Overview of band gap, electron affinity and ionisation energy in films with (110) faces

The band gap, electron affinity and ionisation energy shown here for 14 films with (110) faces come from HSEsol calculations run in VASP. PBEsol was used beforehand to relax the crystal structures.

```
crystal        crystal structure                     film  band gap (eV)  electron affinity (eV)  ionisation energy (eV)
GaCuSe2(110)               I-42d                    5.9 Å           1.39                   4.693                     6.1
ZnSe(110)            zinc blende                   17.9 Å           2.63                   3.727                     6.4
SiS2(110)                  I-42d                   11.7 Å           3.42                   4.077                     7.5
K4NiPtH4(110)             P4/mmm                    8.5 Å           1.01                   1.939                     3.0
Hg2TeSe(110)              Pmc2_1                    7.8 Å           1.22                   4.366                     5.6
ScInN2(110)               P4/mmm                    9.1 Å           0.94                   3.398                     4.3
Pb2SeS(110)               P4/mmm                   12.0 Å           1.38                   3.390                     4.8
Zn5Se2S3(110)                  –  10 Å, Se at the surface           3.18                   3.206                     6.4
In3As2P(110)              C222_1                   17.1 Å           1.40                   3.882                     5.3
BaTe(110)              rock salt                    4.9 Å           3.05                   1.901                     5.0
HfTiO4(110)               I4_1md                    4.7 Å           5.49                   3.510                     9.0
ZnS(110)                       –   10 Å, S at the surface           3.57                   3.216                     6.8
ScAlN2(110)               P4/mmm                    8.6 Å           2.55                   1.766                     4.3
TlCuSe2(110)               I-42d                    6.2 Å           0.89                   4.678                     5.6
```

Of all entries, HfTiO4(110) has the largest band gap, at 5.49 eV, and TlCuSe2(110) the smallest, at 0.89 eV. Crystals with a higher ionisation energy mostly have a larger band gap as well. Not every pair follows this. For TlCuSe2(110), the ionisation energy is higher than for ScAlN2(110) (5.6 eV against 4.3 eV), but the band gap is smaller (0.89 eV against 2.55 eV).